## A survey of change in volume per atom and substitution energy in point defects in crystals that contain oxygen

For 10 point defects in crystals that contain oxygen, we collect here the change in volume per atom and substitution energy as calculated with PET-OMat-S using UPET 0.3.1.

```
crystal    crystal structure                                                             defect  change in volume (%)  substitution energy (eV)
Sc2Si2O7                C2/m                                         Hf-doped, cell of 33 atoms                 0.683                      0.96
Zr2HfTiO8                 Pm                                         Cu-doped, cell of 48 atoms                 1.508                      8.67
CdSO4                 Pmn2_1                                         Ag-doped, cell of 24 atoms                 0.309                      2.89
ScAlMgO4                 R3m                                         Zn-doped, cell of 28 atoms                 1.942                      5.38
Ta2O5                   C2/c                                         Bi-doped, cell of 28 atoms                 2.026                      7.89
Zr3HfO8                I-42m                                         Nb-doped, cell of 24 atoms                −1.045                      3.47
LiTiO2                  R-3m                                         Al-doped, cell of 28 atoms                −1.653                      0.90
Th2SiGeO8              I-4m2                                         In-doped, cell of 48 atoms                 1.988                      2.32
LiTi2InO6                 R3                                         Sn-doped, cell of 40 atoms                −1.053                      0.42
CsAlO2              I4_1/amd  Si-doped, −1% biaxial strain in the (001) plane, cell of 32 atoms                −1.311                      0.81
```

At one end of the range sits Cu-doped Zr2HfTiO8, with a substitution energy of 8.67 eV. At the other end is Sn-doped LiTi2InO6, with 0.42 eV. Broadly, crystals with a larger change in volume per atom also tend to have a higher substitution energy. Hf-doped Sc2Si2O7 does not fit this tendency: its change in volume per atom is larger than that of Nb-doped Zr3HfO8 (0.683 % against −1.045 %), yet its substitution energy is lower (0.96 eV against 3.47 eV). The tendency fails for In-doped Th2SiGeO8 and Cu-doped Zr2HfTiO8 too. Here In-doped Th2SiGeO8 is the one with the larger change in volume per atom, 1.988 % as opposed to 1.508 %, while its substitution energy is lower than that of Cu-doped Zr2HfTiO8 (2.32 eV and 8.67 eV).

Defect energies are given for neutral defects, with atoms exchanged with the pure elements.